Crystals that contain silicon, computed volume per atom, density of states near the Fermi level and Fermi velocity

13 crystals that contain silicon are listed below with their volume per atom, density of states near the Fermi level and Fermi velocity. All values were calculated with RPBE in SIESTA 5.4.2. Calculated volumes at RPBE are usually a little above measured ones, so densities come out a little low.

| crystal | volume per atom (Å³) | DOS within 0.2 eV of the Fermi level (states/eV per atom) | mean Fermi velocity (×10⁵ m/s) |
|---|---|---|---|
| ScSi (Cmcm) | 18.49 | 0.534 | 4.2 |
| ZrHfSi2 (Pmmm) | 18.43 | 0.453 | 4.2 |
| ZrTaSi2 (Pmmm) | 17.24 | 0.523 | 5.7 |
| WSi2 (P4/mmm) | 16.36 | 0.582 | 3.6 |
| Pd2Si (I4/mmm) | 16.09 | 0.441 | 7.0 |
| Ti2SiGe (C2/m) | 15.96 | 0.568 | 3.2 |
| CoSi2 (fluorite) | 13.12 | 0.364 | 7.2 |
| NbSiC2 (P-4m2) | 12.78 | 0.674 | 3.3 |
| TaSiC2 (P-4m2) | 12.75 | 0.521 | 4.0 |
| FeSi2 (P4/mmm) | 12.73 | 0.384 | 2.3 |
| NiSi (Pmmn) | 11.94 | 0.302 | 5.6 |
| HfSiCN (P4/mmm) | 11.60 | 0.288 | 7.8 |
| SiC (WC type) | 9.35 | 0.288 | 10.9 |

The highest Fermi velocity belongs to SiC, at 10.9 ×10⁵ m/s. The lowest Fermi velocity belongs to FeSi2, at 2.3 ×10⁵ m/s. In most cases, the density of states near the Fermi level is lower where the Fermi velocity is higher.

ScSi has a higher Fermi velocity than FeSi2 (4.2 ×10⁵ m/s against 2.3 ×10⁵ m/s). Its density of states near the Fermi level is nevertheless higher: 0.534 states/eV per atom against 0.384 states/eV per atom. The Fermi velocity of ZrTaSi2 and of NiSi is almost equal, 5.7 ×10⁵ m/s against 5.6 ×10⁵ m/s. The density of states near the Fermi level is not: 0.523 states/eV per atom against 0.302 states/eV per atom.